Elastic constant C33 and elastic constant C11 for a set of crystals of three elements

All values in the table below are results of calculations with PBEsol in the unnamed code. They give the elastic constant C33 and elastic constant C11 of 14 crystals of three elements.

\begin{tabular}{lrrr}
\hline
crystal & structure & C33 (GPa) & C11 (GPa) \\
\hline
Ta2VN3 & R32 & 874.43 & 645 \\
TaNbC2 & P-3m1 & 654.43 & 517 \\
Ta2NbC3 & P-3m1 & 579.26 & 628 \\
SnSiO4 & P-42\_1m & 550.87 & 297 \\
MgZrN2 & P3m1 & 342.71 & 337 \\
Lu3InN4 & I4/mmm & 336.21 & 354 \\
LiNbO3 & R-3c & 267.78 & 281 \\
Cd2HgO3 & R-3m & 251.45 & 132 \\
BiVO4 & P4/nbm & 226.19 & 179 \\
Zn5CdO6 & P3m1 & 216.01 & 180 \\
AlCu2Mo & P4/mmm & 205.11 & 273 \\
Ca4As2O & I4/mmm & 117.24 & 136 \\
Cd6SeS5 & P3m1 & 92.68 & 83 \\
AlGaBi2 & R3m & 79.24 & 75 \\
\hline
\end{tabular}

Crystals with a higher elastic constant C33 tend to have a higher elastic constant C11 as well. A counterexample is provided by Cd2HgO3 and AlCu2Mo. The elastic constant C33 is 251.45 GPa for Cd2HgO3 and 205.11 GPa for AlCu2Mo, so that of Cd2HgO3 is higher. The elastic constant C11 is 132 GPa for Cd2HgO3 and 273 GPa for AlCu2Mo, so that of Cd2HgO3 is lower. The tendency is also violated by SnSiO4 relative to Lu3InN4. With 550.87 GPa, the elastic constant C33 of SnSiO4 is higher than the 336.21 GPa of Lu3InN4, whereas the elastic constant C11 of SnSiO4 is lower, at 297 GPa against 354 GPa.